### Computed volume per atom, lattice parameter b and density of crystals of space group Pmmm that contain oxygen

Gathered in the table are 9 crystals of space group Pmmm that contain oxygen, together with their volume per atom, lattice parameter b and density as calculated with LAMMPS using rigid-ion Morse. Unlike the other entries, the mean atomic mass is taken from the formula rather than from the calculations.

```
crystal      mean atomic mass (u)  volume per atom (Å³)   b (Å)  density (g/cm³)
Sr4ZrTi3O12                 38.86                12.668  5.5925             5.09
SnSiO4                      35.13                10.170  6.3360             5.74
Zr2SiGeO8                   34.26                10.991  6.4377             5.18
ZrTiO4                      33.85                11.752  6.6480             4.78
CaMnO2                      31.75                12.356  4.6601             4.27
Ti2SiSnO8                   30.88                10.317  6.4180             4.97
TiSi2SnO8                   29.23                 9.799  6.2410             4.95
Mg2ZnO3                     27.00                 9.368  4.2168             4.79
Si3GeO8                     23.74                 8.613  6.0702             4.58
```

- Si3GeO8 has the smallest volume per atom in the table, 8.613 Å³, whereas that of Sr4ZrTi3O12, 12.668 Å³, is the largest.
- Taken together, the entries show the mean atomic mass growing with the volume per atom in most cases, so that a larger volume per atom mostly goes with a higher mean atomic mass.
- A counterexample is provided by CaMnO2, whose volume per atom is larger than that of SnSiO4 (12.356 Å³ against 10.170 Å³) while its mean atomic mass is lower (31.75 u against 35.13 u).
- A mean volume per atom of 11.804 Å³ is found for the 3 crystals that contain zirconium, whereas the others reach an average of 10.104 Å³.